# Calculated formation energy and density of states near the Fermi level of crystals of space group P4/mmm that contain bismuth

Below are calculated values of the formation energy and density of states near the Fermi level for 11 crystals of space group P4/mmm that contain bismuth. The method is r2SCAN, and the program is VASP. Unlike the other columns, the mean atomic mass comes from the formula alone.

| crystal | formation energy (eV/atom) | mean atomic mass (u) | DOS within 0.2 eV of the Fermi level (states/eV per atom) |
|---|---|---|---|
| BiSb | 0.080 | 165.37 | 0.55 |
| NbPb2BiO6 | -1.619 | 81.23 | 0.19 |
| Sr2TaBiO6 | -2.535 | 66.12 | 0.10 |
| MgZn3Bi2S | 0.106 | 95.78 | 0.34 |
| TaPb2BiO6 | -1.658 | 90.03 | 0.16 |
| GaInBi2 | 0.167 | 150.63 | 0.49 |
| Ti2TaBi | -0.120 | 121.42 | 0.76 |
| K2TaBiO6 | -2.080 | 56.41 | 0.17 |
| KRu2BiO6 | -1.250 | 54.62 | 0.44 |
| ScBi2S4I | -0.758 | 89.76 | 0.10 |
| Ba2NbBiO6 | -2.601 | 67.25 | 0.12 |

- Of all crystals in the table, GaInBi2 has the highest formation energy, at 0.167 eV/atom. The lowest formation energy belongs to Ba2NbBiO6, at -2.601 eV/atom.
- Crystals with a higher mean atomic mass mostly have a higher formation energy as well. There are exceptions.
- The tendency fails for Ba2NbBiO6 and KRu2BiO6. Of the two, Ba2NbBiO6 has the higher mean atomic mass, with 67.25 u against 54.62 u. But the formation energy of Ba2NbBiO6 is lower: -2.601 eV/atom against -1.250 eV/atom.
- Among the crystals, 6 contain oxygen. Their mean formation energy is -1.957 eV/atom, against -0.105 eV/atom for the rest.